### Maximum atomic spin moments across crystals with the spinel structure

We calculate the maximum atomic spin moments of 10 crystals with the spinel structure with LDA, running Quantum ESPRESSO, and collect the results in this table. The crystal structures come from an earlier relaxation with PBE. The mean atomic mass does not come from the calculations. It follows directly from the formula.

| crystal | max. spin moment of an atom (μB) | mean atomic mass (u) |
|---|---|---|
| Co2CuO4 | 0.2 | 35 |
| ZnNi2O4 | 0.7 | 35 |
| ZnCr2S4 | 2.7 | 43 |
| ZnCr2O4 | 2.4 | 33 |
| MgNi2O4 | 0.7 | 29 |
| AlCo2O4 | 2.7 | 30 |
| Ga2CuO4 | 0.5 | 38 |
| Co2SiO4 | 2.5 | 30 |
| AlNi2O4 | 1.1 | 30 |
| ZnCr2Se4 | 2.8 | 69 |

The maximum atomic spin moment ranges from 0.2 μB for Co2CuO4 to 2.8 μB for ZnCr2Se4. The mean atomic mass varies without any clear dependence on the maximum atomic spin moment. The mean maximum atomic spin moment is 2.6 μB among the 3 crystals that contain chromium and 1.2 μB among the others.